Comparing distance to the site's neighbours, maximum gap near the Fermi level and change in volume per atom across carbon-doped crystals that contain nitrogen

This table lists the distance to the site's neighbours, maximum gap near the Fermi level and change in volume per atom of 13 carbon-doped crystals that contain nitrogen. The values were calculated with r2SCAN in VASP 6.6.1.

| crystal | crystal structure | defect | mean distance to neighbours (Å) | max. gap near the Fermi level (eV) | change in volume (%) |
|---|---|---|---|---|---|
| BN | wurtzite | C-doped, cell of 36 atoms | 1.58 | 5.21 | 0.84 |
| Al5GaN6 | P31m | C-doped, cell of 36 atoms | 1.96 | 3.71 | 1.02 |
| GaB2N3 | Imm2 | C-doped, cell of 30 atoms | 1.63 | 3.15 | 0.83 |
| H4NF | P6_3mc | C-doped, cell of 36 atoms | 1.24 | 3.03 | 7.91 |
| AlN | zinc blende | C-doped, cell of 54 atoms | 1.95 | 2.97 | 0.71 |
| GaN | zinc blende | C-doped, cell of 32 atoms | 1.95 | 2.00 | 0.67 |
| InAlN2 | R3m | C-doped, cell of 28 atoms | 2.07 | 0.78 | 0.71 |
| MgTiN2 | Pnma | C-doped, cell of 32 atoms | 2.11 | 0.72 | 0.78 |
| ScN | P6_3/mmc | C-doped, cell of 32 atoms | 2.22 | 0.64 | 0.80 |
| B2PN | R3m | C-doped, cell of 28 atoms | 1.63 | 0.51 | -4.98 |
| YSc2Al2N5 | R3m | C-doped, cell of 40 atoms | 2.19 | 0.50 | 0.70 |
| Sc5AlN6 | C2/m | C-doped, cell of 24 atoms | 2.26 | 0.31 | 0.99 |
| Sc3AlN4 | Cmmm | C-doped, cell of 32 atoms | 2.22 | 0.29 | 0.78 |

- In most cases, a larger maximum gap near the Fermi level goes with a smaller distance to the site's neighbours.
- Comparing C-doped Al5GaN6 and C-doped B2PN shows an exception. The maximum gap near the Fermi level is larger for C-doped Al5GaN6 (3.71 eV) than for C-doped B2PN (0.51 eV). The distance to the site's neighbours, however, is larger for C-doped Al5GaN6 (1.96 Å) than for C-doped B2PN (1.63 Å).
- Among these crystals, the distance to the site's neighbours is largest for C-doped Sc5AlN6, with 2.26 Å. It is smallest for C-doped H4NF, with 1.24 Å.